Below are 16 crystals that contain phosphorus with their effective electron mass, effective hole mass, minimum direct gap and mean nearest-neighbour distance, each calculated with PBE+D3(BJ) using VASP.

| crystal | structure | electron mass (mₑ) | hole mass (mₑ) | minimum direct gap (eV) | mean nearest-neighbour distance (Å) |
|---|---|---|---|---|---|
| Al2PN | P-6m2 | 0.13 | 1.20 | 0.6 | 2.109 |
| AlB7P8 | P-6m2 | 0.39 | 0.47 | 0.7 | 1.882 |
| SnPbSbP | R3m | 0.36 | 0.26 | 0.7 | 2.647 |
| Zn2PI | P3m1 | 0.18 | 0.24 | 0.8 | 2.407 |
| B2PN | Cmm2 | 0.42 | 0.47 | 0.9 | 1.559 |
| Al2PBr | R3m | 0.42 | 0.42 | 0.9 | 2.486 |
| GePN3 | Amm2 | 0.44 | 0.85 | 1.2 | 1.687 |
| Ga2B4P3N3 | Amm2 | 0.57 | 0.64 | 1.2 | 1.665 |
| LiAlSn2P4 | I-4 | 0.24 | 0.29 | 1.3 | 2.411 |
| AlPSe4 | I222 | 0.62 | 1.16 | 1.3 | 2.266 |
| Al6PN5 | P-6m2 | 0.23 | 1.60 | 1.4 | 1.903 |
| Ga2PBr | R3m | 0.40 | 0.57 | 1.5 | 2.501 |
| P2S3 | P-1 | 1.01 | 1.01 | 1.9 | 2.133 |
| Ca4PI5 | I4/mmm | 0.44 | 0.78 | 2.0 | 2.965 |
| LiYPCl | R3m | 0.77 | 1.56 | 2.3 | 2.643 |
| AsPO4 | Pnma | 1.22 | 3.28 | 4.8 | 1.594 |

The table places AsPO4 at the top in minimum direct gap with 4.8 eV and Al2PN at the bottom with 0.6 eV. A larger minimum direct gap generally goes along with a larger effective electron mass in this table, although the trend is not strict. Against the trend, the effective electron mass of Al6PN5 is smaller than that of B2PN, 0.23 mₑ against 0.42 mₑ, although its minimum direct gap is larger, 1.4 eV against 0.9 eV. Likewise, Ga2PBr has a larger minimum direct gap than Ga2B4P3N3 (1.5 eV against 1.2 eV) and still a smaller effective electron mass (0.40 mₑ against 0.57 mₑ).